## Minimum direct gap, electron affinity and ionisation energy, calculated for films that contain oxygen

This table holds calculated minimum direct gap, electron affinity and ionisation energy for 10 films that contain oxygen. The method was LDA, and the program was VASP. Relaxation of the structures was done earlier, with r2SCAN.

```
crystal,crystal structure,film,minimum direct gap (eV),electron affinity (eV),ionisation energy (eV)
BaWO4(001),I4_1/a,12.5 Å,4.4,2.767,7.195
SiO2(100),I4_1/amd,7.0 Å,4.7,2.983,7.417
ScTaO4(100),I-4m2,3.9 Å,4.5,3.578,7.645
TaInO4(001),P2/c,10.4 Å,2.7,4.376,7.063
ThGeO4(001),I4_1/a,8.6 Å,3.8,3.292,7.061
NbBiO4(110),Cmc2_1,7.6 Å,2.6,4.699,7.045
YClO(100),P4/nmm,5.8 Å,3.9,2.560,6.266
MgBi2O6(100),P4_2/mnm,7.3 Å,0.8,7.328,8.104
Y2Si2O7(010),P2_1/c,16.2 Å,4.1,2.689,6.744
TaAlO4(110),I4_1md,9.2 Å,2.9,5.323,8.224
```

Broadly, electron affinity falls as minimum direct gap rises. SiO2(100) and YClO(100) go against this tendency. The minimum direct gap of SiO2(100) is 4.7 eV and that of YClO(100) is 3.9 eV, but the electron affinity of SiO2(100), 2.983 eV, is larger than that of YClO(100), 2.560 eV. Electron affinity values of 3.578 eV for ScTaO4(100) and 2.689 eV for Y2Si2O7(010) give another exception: the electron affinity of ScTaO4(100) is larger, although its minimum direct gap is larger (4.5 eV against 4.1 eV). At the ends of the electron affinity range stand YClO(100), with 2.560 eV, and MgBi2O6(100), with 7.328 eV.